Gathered in the table are 14 sheets that contain selenium, together with their ionisation energy and electron affinity as calculated with GPAW using r2SCAN. All crystals were first relaxed at the PBEsol level, and these structures were then used throughout.

| crystal | ionisation energy (eV) | electron affinity (eV) |
|---|---|---|
| PbSe | 4.515 | 2.9 |
| SnSe | 4.266 | 3.3 |
| Pb4Te3Se | 4.556 | 3.4 |
| Sb2Te2Se | 5.038 | 4.2 |
| HgPSe2S | 6.057 | 4.2 |
| Sb4Se5S | 5.888 | 4.6 |
| Zr2TeSe2S | 5.300 | 5.1 |
| HfSeS | 6.010 | 5.1 |
| Hf2TiSe6 | 5.516 | 5.2 |
| ZrSeS | 6.085 | 5.3 |
| HfTiSe4 | 5.384 | 5.4 |
| HfTiSe2S2 | 5.650 | 5.5 |
| TiSeS | 6.488 | 5.7 |
| Zr2TiSnSe3S5 | 6.157 | 6.0 |

- Taken together, the entries show the electron affinity growing with the ionisation energy in most cases, so that a higher ionisation energy mostly goes with a larger electron affinity.
- One departure from the trend concerns HgPSe2S and HfTiSe4. Although the ionisation energy of HgPSe2S is higher, at 6.057 eV compared with 5.384 eV, its electron affinity is smaller, 4.2 eV against 5.4 eV.
- PbSe has the smallest electron affinity in the table, 2.9 eV, whereas that of Zr2TiSnSe3S5, 6.0 eV, is the largest.